# Density and elastic constant C44 for crystals that contain germanium

The following density and elastic constant C44 of 15 crystals that contain germanium come from calculations I ran in UPET 0.3.1 with PET-OMAD-S+D3(BJ).

| crystal | structure | density (g/cm³) | C44 (GPa) |
|---|---|---|---|
| Rb2GeSnBr6 | P4/mmm | 4.2 | 5.99 |
| In4GeBi2Te | I-42m | 6.6 | 16.22 |
| In4GeSb2Te | I-42m | 5.8 | 23.08 |
| Zr3Ge3N8 | P-6 | 5.0 | 27.17 |
| In4GeP2Te | I-42m | 5.4 | 27.71 |
| ZnGeSb2 | I-42d | 5.9 | 33.32 |
| Hf3Ge3N8 | P-6 | 7.2 | 33.55 |
| ZnGeN2 | R-3m | 7.4 | 65.10 |
| ZnGeN2 | R3m | 6.1 | 68.27 |
| Ru4Si3Ge | R3 | 9.1 | 89.90 |
| MgGeN2 | I-42d | 4.5 | 133.80 |
| Si5GeC4 | I-4 | 3.7 | 145.91 |
| GeO2 | P4_2/mnm | 6.2 | 151.27 |
| SiGe5N8 | R-3m | 6.3 | 167.33 |
| Si3GeO8 | R-3 | 5.2 | 236.90 |

At the top end of elastic constant C44 is Si3GeO8 with 236.90 GPa. At the bottom end is Rb2GeSnBr6 with 5.99 GPa. I see no clear relation between density and elastic constant C44 in this table. Taking only the 4 crystals that contain silicon, the mean elastic constant C44 is 160.01 GPa, compared with 53.23 GPa for all other entries.